# Volume per atom, density and minimum direct gap in a set of crystals that contain caesium

The volume per atom, density and minimum direct gap shown here for 8 crystals that contain caesium were obtained by calculation, with r2SCAN+D3(BJ) as the method and VASP as the program. The mean atomic mass comes straight from the formula and is not an outcome of the calculations.

```
crystal                     volume per atom (Å³)  density (g/cm³)  minimum direct gap (eV)  mean atomic mass (u)
Cs2AgBiBr6 (Fm-3m)                        35.736              4.9                    2.684                106.21
CsSnBr3 (cubic perovskite)                38.983              4.2                    0.562                 98.27
CsPbCl3 (cubic perovskite)                35.694              4.2                    2.370                 89.29
CsPbI3 (cubic perovskite)                 49.874              4.8                    1.647                144.16
CsPbF3 (cubic perovskite)                 22.342              5.9                    3.134                 79.42
CsSrF3 (cubic perovskite)                 21.467              4.3                    7.181                 55.50
CsCaBr3 (cubic perovskite)                36.517              3.8                    5.498                 82.54
CsPbBr3 (cubic perovskite)                40.976              4.7                    1.958                115.96
```

If we compare the mean atomic mass with the minimum direct gap, the one generally rises as the other falls, though not in every case. CsPbBr3 does not fit this tendency: its mean atomic mass is higher than that of CsSnBr3 (115.96 u against 98.27 u), yet its minimum direct gap is larger (1.958 eV against 0.562 eV). The minimum direct gap spans from 0.562 eV for CsSnBr3 up to 7.181 eV for CsSrF3.